We calculate the minimum direct gap and effective hole mass of 11 crystals of space group Cm with PBEsol, using VASP 6.6.1, and collect the results in the table below.

```
crystal        minimum direct gap (eV)  hole mass (mₑ)
Ba4Y2ScSbSe10                     1.15            1.85
ScAl2Ga2InN6                      2.12            1.41
Y4Sc2GaInN8                       0.84            0.56
AlGa3InAs4P                       0.52            0.31
Al4Ga3As5P2                       1.50            0.20
ZnBeHgTe3                         0.95            0.19
ZnCd4Te5                          0.71            0.15
AlGa7As5P3                        0.91            0.15
Al5GaSb6                          0.81            0.15
Al3In5As4P4                       0.63            0.14
Ge5Te3S2                          0.42            0.07
```

In most cases, a larger minimum direct gap goes together with a larger effective hole mass. Compare AlGa7As5P3 with AlGa3InAs4P: AlGa7As5P3 has the larger minimum direct gap, 0.91 eV against 0.52 eV, while its effective hole mass of 0.15 mₑ is smaller than the 0.31 mₑ of AlGa3InAs4P. A mean minimum direct gap of 1.37 eV holds for the 3 crystals that contain scandium, against 0.81 eV for the remaining ones.